The table below lists the band gaps of 6 crystals that contain sulfur, calculated with LDA in CP2K 2026.2. The calculations were performed on crystal structures that had first been relaxed with PBE+D3(BJ). The mean atomic mass requires no calculation. It is obtained from the formula of each crystal.

| crystal | mean atomic mass (u) | band gap (eV) |
|---|---|---|
| V2Se2S (P-3m1) | 58.4 | 0.000 |
| VSnS4 (P2/m) | 49.6 | 0.000 |
| Ti2TeS3 (P3m1) | 53.3 | 0.000 |
| Sb8Te6Se5S (P1) | 108.3 | 0.163 |
| Sn5Se9S (P3m1) | 89.1 | 0.235 |
| MoSeS (Cm) | 69.0 | 0.682 |

In most cases, a larger band gap is accompanied by a higher mean atomic mass. MoSeS departs from this tendency: its band gap is larger than that of Sb8Te6Se5S (0.682 eV against 0.163 eV), yet its mean atomic mass is lower (69.0 u against 108.3 u).